# Films that contain silicon: band gap, electron affinity, ionisation energy and mean nearest-neighbour distance

We use GPAW 26.7.0 with PBE to calculate the band gap, electron affinity, ionisation energy and mean nearest-neighbour distance of 13 films that contain silicon. The table shows the results.

| crystal | crystal structure | film | band gap (eV) | electron affinity (eV) | ionisation energy (eV) | mean nearest-neighbour distance (Å) |
|---|---|---|---|---|---|---|
| TiSiC2(11-20) | R3m | 9.6 Å | 0.77 | 3.459 | 4.22 | 1.901 |
| SiGe2Pb(100) | Pmn2_1 | 8.4 Å | 0.19 | 4.421 | 4.61 | 2.515 |
| Si2GeC(100) | Pmn2_1 | 6.9 Å | 0.37 | 4.441 | 4.81 | 1.990 |
| Si3Ge4C(11-20) | P3m1 | 3.8 Å | 0.53 | 4.337 | 4.86 | 2.182 |
| Si3C(11-20) | R3m | 3.4 Å | 0.80 | 4.222 | 5.02 | 1.919 |
| Si2C(100) | Imm2 | 6.4 Å | 0.33 | 4.850 | 5.18 | 1.922 |
| Si3GeC2(100) | Imm2 | 9.7 Å | 0.55 | 4.684 | 5.23 | 1.963 |
| SiC(10-10) | NiAs type | 5.0 Å | 0.00 | 5.771 | 5.80 | 1.983 |
| MgSiP2(010) | Pna2_1 | 4.0 Å | 1.69 | 4.229 | 5.92 | 2.243 |
| Si3S2O4(100) | – | 8 Å, S at the surface | 4.51 | 2.107 | 6.62 | 1.740 |
| SiS2(110) | I-42d | 13.4 Å | 2.46 | 4.311 | 6.77 | 2.115 |
| SiGeO4(001) | P2/c | 7.0 Å | 2.70 | 4.497 | 7.20 | 1.724 |
| SiO2(001) | rutile | 5.4 Å | 4.05 | 3.835 | 7.89 | 1.694 |

Most crystals follow one pattern here: the higher the ionisation energy, the larger the band gap. The trend breaks for SiC(10-10) and TiSiC2(11-20). Although the ionisation energy of SiC(10-10) is higher (5.80 eV, compared with 4.22 eV for TiSiC2(11-20)), the band gap of SiC(10-10) is smaller (0.00 eV, compared with 0.77 eV). Averaged over the 3 crystals that contain oxygen, the ionisation energy is 7.24 eV. For the remaining crystals, the mean is 5.24 eV.